Outward shift of the neighbours, maximum shift of a host atom and defect formation energy of scandium vacancies

The table below lists the outward shift of the neighbours, maximum shift of a host atom and defect formation energy of 9 scandium vacancies, all calculated with SevenNet-0 in SevenNet.

| crystal | crystal structure | defect | mean outward shift of neighbours (Å) | max. shift of a host atom (Å) | defect formation energy (eV) |
|---|---|---|---|---|---|
| ScAl3O6 | R3 | Sc vacancy, cell of 39 atoms | 0.1 | 0.2 | 11.918 |
| ScInS3 | P6_3/mmc | Sc vacancy, cell of 29 atoms | 0.0 | 0.1 | 6.662 |
| YSc2In3N6 | Cm | Sc vacancy (site 1 of 2), cell of 23 atoms | 0.2 | 0.2 | 6.954 |
| ScAlN2 | P3m1 | Sc vacancy, cell of 35 atoms | 0.2 | 0.5 | 8.563 |
| CuScO2 | R-3m | Sc vacancy, cell of 27 atoms | 0.3 | 0.3 | 9.042 |
| ScN | rock salt | Sc vacancy, cell of 53 atoms | 0.1 | 0.1 | 7.360 |
| YScCo4B4 | P4/mmm | Sc vacancy, cell of 39 atoms | 0.0 | 0.1 | 4.361 |
| YSc2Al2N5 | R3m | Sc vacancy (site 2 of 2), cell of 39 atoms | 0.1 | 0.2 | 7.842 |
| Sc4InN5 | R-3m | Sc vacancy (site 2 of 2), cell of 29 atoms | 0.2 | 0.2 | 7.497 |

Sorting the table by defect formation energy shows the maximum shift of a host atom mostly rising with it, so crystals with a higher defect formation energy usually have a larger maximum shift of a host atom. The tendency does not hold for the Sc vacancy in ScAl3O6 and the Sc vacancy in ScAlN2. Although the defect formation energy of the Sc vacancy in ScAl3O6 is higher (11.918 eV against 8.563 eV), its maximum shift of a host atom is smaller than that of the Sc vacancy in ScAlN2 (0.2 Å against 0.5 Å). The highest defect formation energy in the table belongs to the Sc vacancy in ScAl3O6 (11.918 eV), and the lowest to the Sc vacancy in YScCo4B4 (4.361 eV). If we separate out the 3 crystals that contain aluminium, their mean defect formation energy is 9.441 eV, against 6.979 eV for the remainder of the table. We consider only neutral defects, with energies taken for atoms exchanged with the pure elements.